# Formation energy, density and volume per atom in crystals that contain copper

Below are formation energy, density and volume per atom for 11 crystals that contain copper. The values come from PBEsol calculations run in the unnamed code.

| crystal | formation energy (eV/atom) | density (g/cm³) | volume per atom (Å³) |
|---|---|---|---|
| Al4Cu (I4/mmm) | -0.0754 | 3.8 | 14.9 |
| TiFeCu2Se4 (I-42m) | -0.3723 | 5.4 | 21.0 |
| Al3CoNiCu (Cmcm) | -0.3296 | 6.0 | 12.2 |
| LiHf4CuS8 (F-43m) | -1.4823 | 6.3 | 19.5 |
| Cu2AgSb (P-6m2) | 0.1856 | 8.5 | 17.3 |
| VCu3 (P4/mmm) | 0.0557 | 8.6 | 11.7 |
| Cu7Si (Fm-3m) | -0.0673 | 8.6 | 11.4 |
| Cu6GeSn (Pmm2) | -0.0162 | 9.1 | 13.0 |
| CuAg (Pmmn) | 0.1253 | 10.0 | 14.2 |
| Ta4Co6CuAg (Cm) | -0.0319 | 13.4 | 12.9 |
| CuAg2Ir9 (Pm) | 0.1931 | 19.5 | 14.3 |

The table shows a tendency: a higher formation energy goes mostly with a higher density. The tendency does not always hold. For Cu2AgSb, the formation energy is higher than for Ta4Co6CuAg (0.1856 eV/atom against -0.0319 eV/atom), and still its density is lower (8.5 g/cm³ against 13.4 g/cm³). Mean density: 12.8 g/cm³ for the 4 crystals that contain silver, 6.8 g/cm³ for the others.